Calculated values of the maximum shift of a host atom, density of states near the Fermi level, outward shift of the neighbours and defect formation energy are reported for 7 point defects in crystals that contain vanadium. GPAW 26.7.0 was used throughout, with PBEsol as the method.

```
crystal   crystal structure                                    defect  max. shift of a host atom (Å)  DOS within 0.4 eV of the Fermi level (states/eV per atom)  mean outward shift of neighbours (Å)  defect formation energy (eV)
TaVBe2B2              P-6m2               B vacancy, cell of 23 atoms                          0.099                                                      0.322                                −0.086                           3.1
TaVC                   P3m1        Ta-on-V antisite, cell of 27 atoms                          0.031                                                      0.487                                 0.029                          −0.1
ZrVAl6               P4/mmm        Al-on-V antisite, cell of 32 atoms                          0.048                                                      0.512                                 0.010                           0.7
VS2                       –  S-on-V antisite, sheet, cell of 36 atoms                          0.173                                                      0.524                                −0.106                           5.1
VPtSi          half-Heusler              Si vacancy, cell of 23 atoms                          0.055                                                      0.883                                 0.005                           2.5
V3Co                  Pm-3n              Co vacancy, cell of 31 atoms                          0.015                                                      1.099                                 0.012                           3.9
V                       bcc               V vacancy, cell of 31 atoms                          0.153                                                      1.488                                −0.153                           2.5
```

Of all entries, the S-on-V antisite in VS2 shows the largest maximum shift of a host atom (0.173 Å) and the Co vacancy in V3Co the smallest (0.015 Å). In most cases, the maximum shift of a host atom is smaller where the outward shift of the neighbours is larger. An exception is found for the Ta-on-V antisite in TaVC and the Co vacancy in V3Co. The outward shift of the neighbours of the Ta-on-V antisite in TaVC is larger (0.029 Å against 0.012 Å), yet its maximum shift of a host atom is larger (0.031 Å against 0.015 Å). The defects are considered in the neutral state, with energies given for exchange of atoms with the pure elements.